Fermi velocities computed for a set of crystals that contain tellurium

Using r2SCAN in the unnamed code, we computed the Fermi velocities of 10 crystals that contain tellurium. The table summarizes these results. The crystal structures were relaxed beforehand with PBEsol. The mean atomic mass column requires no calculation. The formula alone determines it.

| crystal | structure | mean Fermi velocity (×10⁵ m/s) | mean atomic mass (u) |
|---|---|---|---|
| PtTe | WC type | 5.388 | 161.3 |
| PtTeSe | P3m1 | 5.371 | 133.9 |
| CuPtTe2 | P4/mmm | 9.044 | 128.5 |
| CdSnTe2 | R-3m | 6.028 | 121.6 |
| AlAuTe2 | P3m1 | 3.111 | 119.8 |
| ZnSnTe2 | Cm | 7.663 | 109.8 |
| SnTeSe | P3m1 | 6.694 | 108.4 |
| YTe | WC type | 2.811 | 108.3 |
| MnTe | rock salt | 6.496 | 91.3 |
| Nb2TeC | Imm2 | 4.466 | 81.4 |

Among these crystals, the Fermi velocity is highest for CuPtTe2 (9.044 ×10⁵ m/s). It is lowest for YTe (2.811 ×10⁵ m/s). No systematic dependence of the Fermi velocity on the mean atomic mass appears in these data. A similar mean atomic mass does not imply a similar Fermi velocity here. ZnSnTe2 and YTe have mean atomic masses of 109.8 u and 108.3 u but Fermi velocities of 7.663 ×10⁵ m/s and 2.811 ×10⁵ m/s.